For 14 crystals that contain gallium, we calculated the density and mean nearest-neighbour distance with PBEsol, using GPAW, and the results are collected in the table below. Unlike the other columns, the mean atomic mass comes from the formula rather than from the calculations.

\begin{tabular}{lrrrr}
\hline
crystal & structure & mean atomic mass (u) & density (g/cm³) & mean nearest-neighbour distance (Å) \\
\hline
LiGaS2 & R3m & 35.2 & 2.9 & 2.26 \\
Li2Ga2SeS3 & Cm & 41.1 & 3.3 & 2.29 \\
AlGa2P3 & P3m1 & 43.2 & 3.5 & 2.37 \\
LiGaSeS & I2\_12\_12\_1 & 46.9 & 3.6 & 2.37 \\
AlGa2SbP2 & P3m1 & 58.4 & 4.2 & 2.41 \\
Al5GaIn2As8 & Imm2 & 64.6 & 4.4 & 2.48 \\
NaLiGa2Te4 & I-42m & 85.0 & 4.5 & 2.70 \\
Ga3BSbAs3 & Cm & 70.8 & 5.4 & 2.31 \\
Li8AlGa3Rh4 & P-43m & 44.0 & 5.5 & 2.56 \\
CaScGa8 & C2/m & 64.3 & 5.6 & 2.61 \\
GaIn2Te3 & C2/m & 113.7 & 6.9 & 2.99 \\
AlGa4Bi5 & I-4 & 135.1 & 7.1 & 2.74 \\
Cr3Ga & Pm-3n & 56.4 & 8.0 & 2.34 \\
Nb3Ga & Pm-3n & 87.1 & 8.6 & 2.64 \\
\hline
\end{tabular}

In general, the density is higher where the mean atomic mass is higher, although the trend is not strict. Compare NaLiGa2Te4 with Cr3Ga. The mean atomic mass is higher for NaLiGa2Te4 (85.0 u against 56.4 u), but the density of NaLiGa2Te4 is lower (4.5 g/cm³ against 8.0 g/cm³). In NaLiGa2Te4 the volume per atom is 31.5 Å³, while in Cr3Ga it is 11.7 Å³. This difference accounts for the lower density of NaLiGa2Te4, even though its atoms are heavier. The mean density is 3.3 g/cm³ among the 3 crystals that contain sulfur and 5.8 g/cm³ among the rest. The density ranges from 2.9 g/cm³ for LiGaS2 up to 8.6 g/cm³ for Nb3Ga.